### Calculated reflectance at 589 nm and onset of strong absorption of crystals of three elements

This table holds calculated reflectance at 589 nm and onset of strong absorption for 9 crystals of three elements. The method is r2SCAN (shifted to the HSE06 gap), and the program is VASP.

```
crystal           structure  reflectance at 589 nm (%)  onset of absorption above 10 per μm (eV)
ZnCN2                  R-3m                         13                                      5.41
Al6AsN5                P31m                         16                                      4.98
PbZrO3     cubic perovskite                         18                                      4.11
Ta2MoO8                Cmm2                         17                                      3.72
Ta2PdO6             P-42_1m                         44                                      1.70
LaSO                   Cmce                         16                                      4.38
Mo3Si4Ge2                C2                         55                                      1.52
AgGaS2               I4/mcm                         21                                      3.44
Pb3Te2Se             I4/mmm                         59                                      1.62
```

Crystals with a higher onset of strong absorption mostly have a lower reflectance at 589 nm. PbZrO3 and Ta2MoO8 break the pattern. The onset of strong absorption of PbZrO3 is higher (4.11 eV against 3.72 eV), but its reflectance at 589 nm is higher (18 % against 17 %).